## Crystals of space group C2/c compared by band gaps

GPAW calculations with HSE06@PBE give the band gaps of the 6 crystals of space group C2/c listed here. Structures were relaxed beforehand with PBEsol. The mean atomic mass requires no calculation beyond the formula.

| crystal | band gap (eV) | mean atomic mass (u) |
|---|---|---|
| MgSiO3 | 6.494 | 20.08 |
| Li2CS3 | 2.564 | 20.35 |
| Mg2Te3O8 | 4.735 | 43.03 |
| Pb2TeO5 | 3.183 | 77.75 |
| Pb2TeS5 | 0.891 | 87.79 |
| Pb2TeSe5 | 0.554 | 117.11 |

The band gap is largest for MgSiO3, at 6.494 eV, and smallest for Pb2TeSe5, at 0.554 eV. Band gap and mean atomic mass tend to move in opposite directions across the table. One departure: Mg2Te3O8 exceeds Li2CS3 in band gap (4.735 eV against 2.564 eV), while its mean atomic mass of 43.03 u is higher than the 20.35 u of Li2CS3. Crystals that contain oxygen (3 in total) average 4.804 eV in band gap, the others 1.336 eV.